## Crystals of space group P6_3/mmc that contain germanium: formation energy, net spin moment per atom outside the frozen 4f shells and volume per atom

The table lists formation energy, net spin moment per atom outside the frozen 4f shells and volume per atom for 10 crystals of space group P6_3/mmc that contain germanium. All values were calculated with PBE in VASP 6.6.1.

| crystal | formation energy (eV/atom) | net moment per atom, without frozen 4f (μB) | volume per atom (Å³) |
|---|---|---|---|
| Sm2Co3Ge | -0.288 | 0.00 | 16.3 |
| TbCo3Ni2Ge | -0.276 | 0.56 | 13.5 |
| SmCrGe3 | -0.378 | 0.27 | 18.6 |
| NdCrGe3 | -0.389 | 0.27 | 18.8 |
| NdVGe3 | -0.502 | 0.00 | 19.1 |
| PrVGe3 | -0.504 | 0.00 | 19.3 |
| Tb3Mn6Si2Ge | -0.288 | 1.08 | 16.3 |
| PrFe5Ge | -0.020 | 1.44 | 14.7 |
| ErMnGe3 | -0.323 | 0.36 | 17.9 |
| Dy2FeGe3 | -0.594 | 0.27 | 19.7 |

Where the net spin moment per atom outside the frozen 4f shells is larger, the formation energy is mostly higher too. NdCrGe3 and Sm2Co3Ge go against this tendency. NdCrGe3 has the larger net spin moment per atom outside the frozen 4f shells of the two (0.27 μB against 0.00 μB). Yet its formation energy is lower: -0.389 eV/atom against -0.288 eV/atom.

Volumes from PBE are usually slightly larger than measured. The densities are therefore slightly too low.